**Films that contain lead compared by ionisation energy, minimum direct gap and electron affinity**

Here we turn to 7 films that contain lead. Their ionisation energy, minimum direct gap and electron affinity, as calculated with PBE in VASP 6.6.1, are listed in the table that follows. The crystal structures used here had been relaxed beforehand with PBEsol.

```json
[
  {"crystal": "PbF2(001)", "crystal structure": "P2_12_12_1", "film": "16.1 Å", "ionisation energy (eV)": 6.42, "minimum direct gap (eV)": 4.3, "electron affinity (eV)": 2.27},
  {"crystal": "Pb2SeS(11-20)", "crystal structure": "R-3m", "film": "8.5 Å", "ionisation energy (eV)": 4.60, "minimum direct gap (eV)": 1.3, "electron affinity (eV)": 3.41},
  {"crystal": "CdPbSeS(11-20)", "crystal structure": "R3m", "film": "8.2 Å", "ionisation energy (eV)": 4.84, "minimum direct gap (eV)": 1.7, "electron affinity (eV)": 3.55},
  {"crystal": "Pb3Te2S(100)", "crystal structure": "I4/mmm", "film": "4.5 Å", "ionisation energy (eV)": 4.70, "minimum direct gap (eV)": 1.2, "electron affinity (eV)": 3.59},
  {"crystal": "SnPb4Se5(010)", "crystal structure": "R-3m", "film": "8.6 Å", "ionisation energy (eV)": 4.48, "minimum direct gap (eV)": 0.9, "electron affinity (eV)": 3.66},
  {"crystal": "GePb4Te4Se(11-20)", "crystal structure": "R3m", "film": "4.4 Å", "ionisation energy (eV)": 4.64, "minimum direct gap (eV)": 1.0, "electron affinity (eV)": 3.66},
  {"crystal": "CdPbTe2(11-20)", "crystal structure": "R-3m", "film": "4.4 Å", "ionisation energy (eV)": 4.84, "minimum direct gap (eV)": 1.4, "electron affinity (eV)": 3.80}
]
```

The ionisation energy ranges from 4.48 eV for SnPb4Se5(010) up to 6.42 eV for PbF2(001). The table suggests that the minimum direct gap generally follows the ionisation energy: crystals whose ionisation energy is higher mostly have a minimum direct gap that is larger too. The tendency does not hold for Pb3Te2S(100) and Pb2SeS(11-20). With a higher ionisation energy (4.70 eV against 4.60 eV), Pb3Te2S(100) still has a smaller minimum direct gap (1.2 eV against 1.3 eV). Among the crystals, 4 contain selenium. Their ionisation energy averages 4.64 eV, and that of the others averages 5.32 eV.